**Calculated mean nearest-neighbour distance and band gap for crystals of space group C222_1**

For 15 crystals of space group C222_1, the mean nearest-neighbour distance and band gap below were calculated with PBEsol in VASP.

| crystal | mean nearest-neighbour distance (Å) | band gap (eV) |
|---|---|---|
| Ti2Si3Ge | 2.5285 | 0.000 |
| Se2C | 1.9909 | 0.768 |
| AlIn2Sb3 | 2.7241 | 0.234 |
| TaAl3O7 | 1.8766 | 2.849 |
| RbLaSi4 | 2.6562 | 0.000 |
| Ga3SbAs2 | 2.4874 | 0.160 |
| Ba2SiGe3 | 2.7383 | 0.000 |
| SrMnO3 | 1.9940 | 0.471 |
| CsCuBr3 | 2.6429 | 0.255 |
| LaN3O9 | 1.3934 | 0.732 |
| La3TaO7 | 2.1525 | 3.566 |
| YGaSb2 | 2.8566 | 0.000 |
| Na2HgSiO4 | 1.8750 | 1.628 |
| Sc3TaO7 | 2.0155 | 3.378 |
| BaCaSi4 | 2.6401 | 0.000 |

Where the band gap is larger, the mean nearest-neighbour distance is mostly smaller. Compare La3TaO7 and LaN3O9: the band gap is 3.566 eV against 0.732 eV, the mean nearest-neighbour distance 2.1525 Å against 1.3934 Å, so La3TaO7 combines a larger band gap with a mean nearest-neighbour distance that is larger. The 3 crystals that contain tantalum have a mean band gap of 3.264 eV, the others one of 0.354 eV.